# Density, formation energy, mean nearest-neighbour distance and c-axis Drude plasma energy of crystals that contain gold

Here we compare density, formation energy, mean nearest-neighbour distance and c-axis Drude plasma energy for 9 crystals that contain gold. The values come from calculations with PBEsol, run in VASP 6.6.1.

```
crystal,density (g/cm³),formation energy (eV/atom),mean nearest-neighbour distance (Å),c-axis Drude plasma energy (eV)
MgZn2Au3 (P-3m1),12.9,-0.36,2.672,7.150
Au2Sn (I4/mcm),13.6,-0.09,2.786,8.087
InAu5 (R32),17.3,-0.10,2.886,7.760
AuPt (R-3m),20.4,0.03,2.803,6.234
InNi3AuBi (P3m1),12.6,0.01,2.630,3.482
Mg2ZnAu3 (P-3m1),11.8,-0.48,2.756,8.363
In4CuAu (P4/mmm),9.1,-0.14,2.742,7.355
SrAu5 (P6/mmm),14.4,-0.44,2.869,7.716
Cu2AgAuSn2 (I4mm),10.4,-0.05,2.670,5.646
```

At the top of the range is Mg2ZnAu3, with the highest c-axis Drude plasma energy: 8.363 eV. At the bottom is InNi3AuBi, with 3.482 eV. C-axis Drude plasma energy and formation energy tend to move in opposite directions. Where the c-axis Drude plasma energy is higher, the formation energy is mostly lower. One exception is Au2Sn compared with MgZn2Au3. The c-axis Drude plasma energy of Au2Sn is higher (8.087 eV against 7.150 eV). Its formation energy, −0.09 eV/atom, is still higher than the −0.36 eV/atom of MgZn2Au3. By c-axis Drude plasma energy, InAu5 and SrAu5 are almost equal (7.760 eV and 7.716 eV). By formation energy, they are not: −0.10 eV/atom against −0.44 eV/atom.